The Young's modulus, elastic constant C44 and Debye temperature shown below were not measured but calculated, with r2SCAN in the unnamed code, for 17 crystals that contain iridium.

```
crystal              Young's modulus (GPa)  C44 (GPa)  elastic Debye temperature (K)
IrSb3 (Im-3)                         170.5         61                         308.65
MnCoIrGe (F-43m)                     212.1        112                         363.99
CuAgIrRu (P3m1)                      218.1         46                         339.35
LiIr2Si (Heusler)                    356.9        124                         450.93
TaAlNiIr (P4mm)                      293.6        142                         397.59
AgIr2W (P4/mmm)                      261.0        104                         312.69
LaIrGe (I4_1md)                       76.9         19                         199.31
ThIr2 (cubic Laves)                  215.6        100                         265.11
TiIr2W (P4/mmm)                      325.1        123                         363.22
Cu2RhIr (P3m1)                       262.0         74                         385.56
TiAlIrW (F-43m)                      223.6        113                         349.96
Ta2IrW (P4/mmm)                      247.5         96                         292.05
IrAs3 (Im-3)                         238.2         92                         404.71
IrBi3 (Im-3)                         118.7         39                         215.11
Al2RhIr (P4/mmm)                     291.7        132                         451.47
HfMnIrGe (F-43m)                     240.3         85                         345.97
IrP3 (Im-3)                          310.8        125                         544.22
```

Reading down the column, we find that the elastic constant C44 is highest for TaAlNiIr, at 142 GPa, and lowest for LaIrGe, at 19 GPa. There is a clear trend between the Young's modulus and the elastic constant C44. On the whole, the crystals with a higher Young's modulus also show a higher elastic constant C44. We should not expect the rule to hold for every pair. For Cu2RhIr and MnCoIrGe, the Young's modulus values are 262.0 GPa and 212.1 GPa, so Cu2RhIr has the higher one, but the elastic constant C44 values are 74 GPa and 112 GPa, and the elastic constant C44 of Cu2RhIr is lower. Among the crystals listed, 3 contain aluminium. Their elastic constant C44 averages 129 GPa, compared with 86 GPa for the others.